### Calculated Debye temperature, Young's modulus and volume per atom of crystals of three elements

Here you'll find 13 crystals of three elements. For each, the Debye temperature, Young's modulus and volume per atom were calculated with PBEsol in the unnamed plane-wave code.

| crystal | structure | elastic Debye temperature (K) | Young's modulus (GPa) | volume per atom (Å³) |
|---|---|---|---|---|
| ZnMoN2 | P6_3/mmc | 586 | 301 | 9.6 |
| WMo2C3 | P-6m2 | 743 | 652 | 10.2 |
| GaNi9Ge2 | P-3m1 | 482 | 253 | 11.0 |
| SrTiO3 | I4/mcm | 636 | 251 | 11.8 |
| Al4RuOs | P2_1/c | 459 | 227 | 13.9 |
| NbInO4 | I-4m2 | 370 | 106 | 13.9 |
| Ta2Al3Cu | R-3m | 493 | 309 | 14.7 |
| Ba3Lu2O6 | I4/mmm | 302 | 108 | 17.6 |
| Hf2AsP | P6_3/mmc | 358 | 215 | 18.3 |
| Th2Al5Pt | Amm2 | 250 | 91 | 20.4 |
| Ca3VS4 | Pm-3m | 469 | 113 | 20.4 |
| Ge3TeSe2 | C2/c | 313 | 108 | 22.9 |
| Th8Cd3Cu | P422 | 175 | 76 | 27.3 |

The Young's modulus ranges from 76 GPa for Th8Cd3Cu up to 652 GPa for WMo2C3. On the whole, a higher Young's modulus goes along with a higher Debye temperature in this table. Not every pair fits. The Young's modulus of Ta2Al3Cu is higher than that of SrTiO3 (309 GPa against 251 GPa), and still the Debye temperature of Ta2Al3Cu is lower (493 K against 636 K).